## Table of surface energy and mean nearest-neighbour distance for films with (001) faces that contain nickel

The table holds calculated surface energy and mean nearest-neighbour distance. It covers 14 films with (001) faces that contain nickel. The calculations used EAM in LAMMPS.

```
crystal        crystal structure    film  surface energy (J/m²)  mean nearest-neighbour distance (Å)
Fe2CoNi(001)                Cmcm   6.1 Å                   1.67                                2.432
FeCoNi(001)                 P2/m   6.1 Å                   1.58                                2.493
Ni(001)                      fcc  15.6 Å                   1.57                                2.487
ZrNi(001)                   Cmcm   4.0 Å                   2.06                                2.726
Fe2Ni3(001)                 Immm   6.3 Å                   1.96                                2.459
Ni2Cu3(001)                 Immm  12.7 Å                   2.91                                2.504
CoNiPt(001)                 P2/m   6.4 Å                   2.55                                2.498
Ni2Pd(001)                  C2/c   4.2 Å                   1.57                                2.515
AlNi(001)                  P2_13   4.6 Å                   1.83                                2.398
NiPd(001)                   C2/m   4.3 Å                   1.79                                2.482
Co3Ni2Pt(001)           I4_1/amd  10.5 Å                   2.04                                2.514
Co2Ni2Cu(001)               Immm  12.4 Å                   2.28                                2.482
CoNi4(001)                  C2/m   5.2 Å                   2.08                                2.454
NiCu4(001)                  C2/m   5.4 Å                   2.29                                2.512
```

The mean nearest-neighbour distance does not predict the surface energy here. No clear tendency is visible. Split the table. The 3 crystals that contain copper average 2.49 J/m² in surface energy. The others average 1.88 J/m².